# Computed minimum direct gaps of crystals that contain gallium

For 9 crystals that contain gallium, the table gives minimum direct gaps. The values come from rSCAN calculations run in GPAW. The structures used here had earlier been relaxed with PBE. Only the mean atomic mass is not calculated. It is fixed by the formula.

```
crystal	minimum direct gap (eV)	mean atomic mass (u)
Sc2GaN3 (P-3m1)	2.4	33.6
Ga3AlN4 (P3m1)	2.7	36.5
AlGaIn2O6 (P-6m2)	2.5	42.2
GaInCu2O4 (P-3m1)	1.2	47.0
Na2LiGa3Se3S3 (P31m)	1.8	49.6
GaInCu2S4 (I-4)	0.6	55.0
AlGaSbP (I2_12_12_1)	0.8	62.4
AlGa3Sb4 (P3m1)	0.3	90.4
GaInTe2 (I222)	0.2	109.9
```

As a rule, the entries with a larger minimum direct gap are those with a lower mean atomic mass. Ga3AlN4 and Sc2GaN3 go against this: Ga3AlN4 has the larger minimum direct gap of the two (2.7 eV against 2.4 eV), yet its mean atomic mass is higher, 36.5 u against 33.6 u.